Crystals that contain aluminium, calculated minimum optical phonon frequency, density and mean nearest-neighbour distance

The following minimum optical phonon frequency, density and mean nearest-neighbour distance values were obtained from UPET calculations with PET-OMat-S. The set comprised 10 crystals that contain aluminium.

| crystal | structure | min. optical phonon at Γ (cm⁻¹) | density (g/cm³) | mean nearest-neighbour distance (Å) |
|---|---|---|---|---|
| Al2In3P5 | I-4m2 | 57.56 | 3.83 | 2.48 |
| Al2GaInN4 | P-4m2 | 119.12 | 5.04 | 1.96 |
| TiAl5AgMo | P4/mmm | 127.89 | 5.09 | 2.76 |
| AlGa5Sb6 | Pm | 43.51 | 5.09 | 2.69 |
| BaAl2In2 | Imm2 | 37.71 | 5.12 | 2.97 |
| Al2GaIn3N6 | Cm | 88.31 | 5.67 | 1.98 |
| AlNiCu | half-Heusler | 200.84 | 5.76 | 2.41 |
| Ti2AlCo2Ir | Amm2 | 136.29 | 8.84 | 2.56 |
| TiAlW | Fmm2 | 68.24 | 8.91 | 2.70 |
| AlFeNiPt | F-43m | 86.67 | 10.55 | 2.58 |

The minimum optical phonon frequency and the density appeared unrelated for this set. A pair with almost equal minimum optical phonon frequency but distinct density was Al2GaIn3N6 and AlFeNiPt: 88.31 cm⁻¹ and 86.67 cm⁻¹, against 5.67 g/cm³ and 10.55 g/cm³.